None of the numbers below were measured. The elastic constant C12, Young's modulus and elastic constant C33 of these 8 crystals that contain arsenic were calculated with GFN1-xTB in tblite.

```
crystal    structure  C12 (GPa)  Young's modulus (GPa)  C33 (GPa)
B4As2PN          R3m        162                  256.4      436.4
B4AsP3           R3m         73                  314.1      369.9
B4SbAsP2         R3m         69                  275.6      337.7
Al4As2PN       P-42m         59                   77.1      100.9
Ga3InAsN3       P3m1         55                   81.5      148.1
In4AsP2N         R3m         47                   43.5      102.0
GaInAsP         P3m1         46                   71.3      134.2
Al7AsP6          R3m         45                   93.0      133.6
```

There is a clear tendency here for a higher Young's modulus to come with a higher elastic constant C33. The trend does not hold for B4AsP3 and B4As2PN. With 314.1 GPa against 256.4 GPa, B4AsP3 is the one whose Young's modulus is higher, but its elastic constant C33 is lower (369.9 GPa against 436.4 GPa). Averaged over the 3 crystals that contain boron, the Young's modulus is 282.0 GPa. Averaged over all the others, it is 73.3 GPa.